Table of band gap and mean nearest-neighbour distance for crystals of space group I4_1/amd

For 13 crystals of space group I4_1/amd, band gap and mean nearest-neighbour distance were computed with PBE, using SIESTA, and are collected below. The mean atomic mass follows from the formula alone and is not an output of the runs. With PBE, calculated band gaps tend to come out smaller than measured values.

| crystal | band gap (eV) | mean atomic mass (u) | mean nearest-neighbour distance (Å) |
|---|---|---|---|
| CaCrO4 | 2.25 | 26.0 | 1.788 |
| TiO2 | 2.07 | 26.6 | 1.948 |
| Si | 0.00 | 28.1 | 2.512 |
| CaMoO4 | 3.57 | 33.3 | 1.888 |
| LuPO4 | 5.76 | 45.0 | 1.686 |
| CaWO4 | 4.25 | 48.0 | 1.897 |
| NaLaO2 | 3.16 | 48.5 | 2.452 |
| SnO2 | 0.78 | 50.2 | 2.112 |
| LiAg | 0.00 | 57.4 | 2.780 |
| YInN2 | 1.01 | 57.9 | 2.347 |
| NaTl | 0.00 | 113.7 | 3.340 |
| In | 0.00 | 114.8 | 3.117 |
| Pb | 0.00 | 207.2 | 3.265 |

As a rule, though with exceptions, the band gap is smaller in crystals whose mean nearest-neighbour distance is larger. Not every pair follows the tendency. The mean nearest-neighbour distance of CaWO4 is larger than that of CaCrO4 (1.897 Å versus 1.788 Å), while its band gap of 4.25 eV is larger than the 2.25 eV of CaCrO4. Also off the trend are NaLaO2 and TiO2. The mean nearest-neighbour distance of NaLaO2 is larger (2.452 Å against 1.948 Å), while its band gap is larger than that of TiO2 (3.16 eV against 2.07 eV).